**Calculated minimum direct gap and mean nearest-neighbour distance of sheets that contain molybdenum**

Calculations with vdW-DF-cx in SIESTA provided the minimum direct gap and mean nearest-neighbour distance of 8 sheets that contain molybdenum, which are summarized in the table below.

| crystal | form | minimum direct gap (eV) | mean nearest-neighbour distance (Å) |
|---|---|---|---|
| MoO3 | 2 layers | 2.40 | 1.7787 |
| MoTe2 | 2 layers | 1.06 | 2.7435 |
| ZrMo2O8 | 3 layers | 3.05 | 1.7983 |
| MoTeSe | 2 layers | 1.29 | 2.6236 |
| MoS2 | single layer | 1.80 | 2.4111 |
| MoTeS | single layer | 1.47 | 2.5353 |
| WMoTe2S2 | single layer | 1.50 | 2.5296 |
| WMoS4 | single layer | 1.83 | 2.4125 |

There is a general tendency for the minimum direct gap to be smaller in crystals whose mean nearest-neighbour distance is larger. Against this trend, ZrMo2O8 has a larger mean nearest-neighbour distance than MoO3 (1.7983 Å versus 1.7787 Å), and still the minimum direct gap of ZrMo2O8 is larger: 3.05 eV against 2.40 eV.